Here are band gaps for 9 crystals that contain oxygen. The calculations used LDA and were carried out in PySCF 2.15.1. The structures used here come from an earlier relaxation with PBEsol. Unlike the other columns, the mean atomic mass needs no calculation. It is fixed by the formula.

| crystal | structure | mean atomic mass (u) | band gap (eV) |
|---|---|---|---|
| HfSiO4 | I4_1/amd | 45 | 5.548 |
| HfO2 | P4_2/mnm | 70 | 3.959 |
| Sc2Ti2O7 | Fd-3m | 27 | 2.223 |
| SnSiO4 | Cmmm | 35 | 1.868 |
| K2TaNbO6 | Fm-3m | 45 | 1.791 |
| In2O3 | R-3c | 56 | 1.001 |
| BaO2 | fluorite | 56 | 0.000 |
| TiNbO4 | Cmmm | 34 | 0.000 |
| Sc2WN2O2 | P-6m2 | 48 | 0.000 |

No clear trend links band gap and mean atomic mass in these data.